# Maximum gap near the Fermi level, change in volume per atom and distance to the site's neighbours of point defects in crystals that contain zirconium

VASP was used to calculate the maximum gap near the Fermi level, change in volume per atom and distance to the site's neighbours of 17 point defects in crystals that contain zirconium with PBE, and the results were entered in the table.

| crystal | crystal structure | defect | max. gap near the Fermi level (eV) | change in volume (%) | mean distance to neighbours (Å) |
|---|---|---|---|---|---|
| Zr3Ge3N8 | R3 | C-doped, cell of 28 atoms | 0.69 | 1.55 | 2.05 |
| SrZrNb2O8 | C2 | 12.5% As | 1.00 | 16.05 | 2.41 |
| ZrTiPb2O6 | Pmm2 | 16.7% P | 1.38 | 18.81 | 2.81 |
| Ba2ZrSnO6 | Fm-3m | Sb-doped, cell of 40 atoms | 1.73 | 0.99 | 2.14 |
| Ba2ZrHfO6 | P4/mmm | P-doped, cell of 30 atoms | 1.74 | 4.57 | 2.49 |
| ZrTiSn2O6 | R3m | In-doped, cell of 40 atoms | 2.04 | 0.43 | 2.10 |
| ZrO2 | P4_2/nmc | V-doped, cell of 24 atoms | 2.10 | −2.33 | 1.86 |
| BaSrZrHfO6 | I-4 | Sb-doped, cell of 40 atoms | 2.11 | 0.46 | 2.15 |
| Ba2ZrTiO6 | Fm-3m | Rb-doped, cell of 40 atoms | 2.34 | 0.09 | 2.97 |
| Zr3HfO8 | Amm2 | 12.5% N | 2.78 | 1.03 | 2.11 |
| CaZrO3 | cubic perovskite | 12.5% Nb | 2.95 | −1.05 | 2.02 |
| SrZrO3 | cubic perovskite | Ta-doped, cell of 40 atoms | 3.15 | −0.95 | 2.02 |
| Ba2SrZr3O9 | P-3m1 | La-doped, cell of 30 atoms | 3.26 | −0.44 | 2.95 |
| Ba3Zr2HfO9 | P4/mmm | Sr-doped, cell of 30 atoms | 3.35 | −1.00 | 2.96 |
| ZrHfO4 | Cmmm | 25% Ga | 3.40 | −1.74 | 2.05 |
| BaZrO3 | Cmmm | 25% In, +0.8% biaxial strain in the (110) plane | 3.83 | 0.65 | 2.18 |
| Zr2SiGeO8 | I-4 | Hf-doped, cell of 24 atoms | 4.01 | −0.49 | 2.21 |

The table showed a tendency for crystals of larger maximum gap near the Fermi level to have a smaller change in volume per atom. An exception was BaZrO3 with 25% In: its maximum gap near the Fermi level of 3.83 eV was larger than the 2.10 eV of V-doped ZrO2, yet its change in volume per atom, 0.65 %, was larger than that of V-doped ZrO2, −2.33 %. The maximum gap near the Fermi level ranged from 0.69 eV for C-doped Zr3Ge3N8 to 4.01 eV for Hf-doped Zr2SiGeO8.